**A table of crystals of space group I4/mcm that contain palladium: formation energy, lattice parameter a and density**

Here are 12 crystals of space group I4/mcm that contain palladium, each with its formation energy, lattice parameter a and density as calculated using PBEsol in VASP 6.6.1.

| crystal | formation energy (eV/atom) | a (Å) | density (g/cm³) |
|---|---|---|---|
| AlPd3 | −0.6528 | 5.338 | 10.1 |
| Pd2B | −0.1480 | 5.358 | 10.8 |
| Pd3Ge | −0.4703 | 5.396 | 11.2 |
| PdSi2 | −0.2232 | 5.750 | 6.1 |
| Ga2Pd | −0.4394 | 5.969 | 8.5 |
| PdGe2 | −0.2314 | 6.023 | 8.5 |
| Al5Pd | −0.3215 | 6.334 | 4.0 |
| Cd2Pd | −0.2550 | 6.391 | 9.5 |
| PdPb2 | −0.2152 | 6.877 | 12.6 |
| Th2Pd | −0.5084 | 7.257 | 12.4 |
| Y5Pd2Bi | −0.7223 | 7.733 | 7.1 |
| PdSi | −0.4212 | 8.193 | 5.8 |

PdSi has the largest lattice parameter a in the table, 8.193 Å, and AlPd3 the smallest lattice parameter a, 5.338 Å. In this table, the density does not rise or fall in any consistent way with the lattice parameter a.